## Calculated volume per atom and density of crystals that contain vanadium

I calculated the volume per atom and density of 9 crystals that contain vanadium with PBE in VASP and list the results in the table below. Unlike the other columns, the mean atomic mass requires no calculation and is derived from the formula alone.

| crystal | structure | volume per atom (Å³) | mean atomic mass (u) | density (g/cm³) |
|---|---|---|---|---|
| VBe3 | P6_3/mmc | 9.3 | 19.49 | 3.46 |
| VBe | rock salt | 11.7 | 29.98 | 4.27 |
| VSi2 | I4/mmm | 12.8 | 35.70 | 4.62 |
| V2Br | P6/mmm | 16.1 | 60.60 | 6.23 |
| VGe3 | Cu3Au type | 16.8 | 67.21 | 6.63 |
| CsV3 | Cu3Au type | 17.7 | 71.43 | 6.70 |
| Sr2V | I4/mmm | 38.6 | 75.39 | 3.24 |
| CsV | CsCl type | 43.4 | 91.93 | 3.52 |
| TaVTl6S8 | P-43m | 29.2 | 107.17 | 6.10 |

CsV shows the largest volume per atom in the table, 43.4 Å³, while VBe3 shows the smallest, 9.3 Å³. I observe a tendency for the volume per atom to increase along with the mean atomic mass, with some exceptions. An exception is found for TaVTl6S8 and Sr2V: the mean atomic mass of TaVTl6S8 is higher (107.17 u against 75.39 u), yet its volume per atom is smaller (29.2 Å³ against 38.6 Å³).